Calculations with vdW-DF-cx in SIESTA 5.4.2 supplied the maximum atomic spin moments of the 9 crystals of four elements shown in the table. The crystal structures were relaxed beforehand with PBEsol. Unlike the other columns, the mean atomic mass derives from the formula rather than from the calculations.

```json
[
  {"crystal": "KLaRu2O6", "structure": "P4/mmm", "mean atomic mass (u)": 47.6, "max. spin moment of an atom (μB)": 0.00},
  {"crystal": "AlCoCuRu", "structure": "P4mm", "mean atomic mass (u)": 62.6, "max. spin moment of an atom (μB)": 0.87},
  {"crystal": "La2Fe3Ru3Si4", "structure": "P2/m", "mean atomic mass (u)": 71.7, "max. spin moment of an atom (μB)": 1.40},
  {"crystal": "NaTlNiF4", "structure": "I4mm", "mean atomic mass (u)": 51.7, "max. spin moment of an atom (μB)": 1.67},
  {"crystal": "RbNaNiF4", "structure": "I4mm", "mean atomic mass (u)": 34.7, "max. spin moment of an atom (μB)": 1.68},
  {"crystal": "KNaNiF4", "structure": "I4mm", "mean atomic mass (u)": 28.1, "max. spin moment of an atom (μB)": 1.68},
  {"crystal": "CsNaNiF4", "structure": "I4mm", "mean atomic mass (u)": 41.5, "max. spin moment of an atom (μB)": 1.68},
  {"crystal": "VFeNi3Pd3", "structure": "P-4m2", "mean atomic mass (u)": 75.3, "max. spin moment of an atom (μB)": 3.05},
  {"crystal": "Mg2Mn3AlTe8", "structure": "R-3m", "mean atomic mass (u)": 90.1, "max. spin moment of an atom (μB)": 3.71}
]
```

In these crystals, the mean atomic mass and the maximum atomic spin moment do not appear to be related in any clear way. Of all entries, the largest maximum atomic spin moment belongs to Mg2Mn3AlTe8 (3.71 μB) and the smallest maximum atomic spin moment to KLaRu2O6 (0.00 μB).